Using revPBE in GPAW 26.7.0, the minimum direct gaps were calculated for 12 crystals that contain lead, and these values make up the table below. All calculations were done on structures that had previously been relaxed with PBEsol. It should be said that the mean atomic mass does not come from the calculations but simply from the formula of each crystal.

| crystal | structure | minimum direct gap (eV) | mean atomic mass (u) |
|---|---|---|---|
| PbF2 | Pnma | 4.601 | 81.73 |
| SrHf2PbO6 | I-42m | 3.546 | 74.78 |
| PbBr2 | Pnma | 3.341 | 122.34 |
| PbZrO3 | Pnma | 2.706 | 69.28 |
| HfPbO3 | P4mm | 2.693 | 86.74 |
| PbZrO3 | P4mm | 2.692 | 69.28 |
| TiSnPb2O6 | I4mm | 2.675 | 67.70 |
| BaSrZrPbO6 | F-43m | 2.653 | 61.94 |
| ZrGa2PbO6 | R32 | 2.632 | 53.39 |
| Si5PbN8 | I-4 | 2.478 | 32.83 |
| ZrSnPb2O6 | Pmm2 | 2.300 | 72.03 |
| Ba4Zr2SnPbO12 | I4/mmm | 1.432 | 62.48 |

The minimum direct gap ranges from 1.432 eV for Ba4Zr2SnPbO12, which has the smallest minimum direct gap, up to 4.601 eV for PbF2, which has the largest minimum direct gap. The mean atomic mass and the minimum direct gap appear to be linked, since a higher mean atomic mass generally comes with a larger minimum direct gap in this set. An example that breaks the trend is ZrSnPb2O6, whose mean atomic mass of 72.03 u is higher than the 67.70 u of TiSnPb2O6, but whose minimum direct gap of 2.300 eV is smaller than the 2.675 eV of TiSnPb2O6. The mean minimum direct gap of the other crystals is 3.038 eV, while the 3 that contain tin reach a mean of 2.136 eV.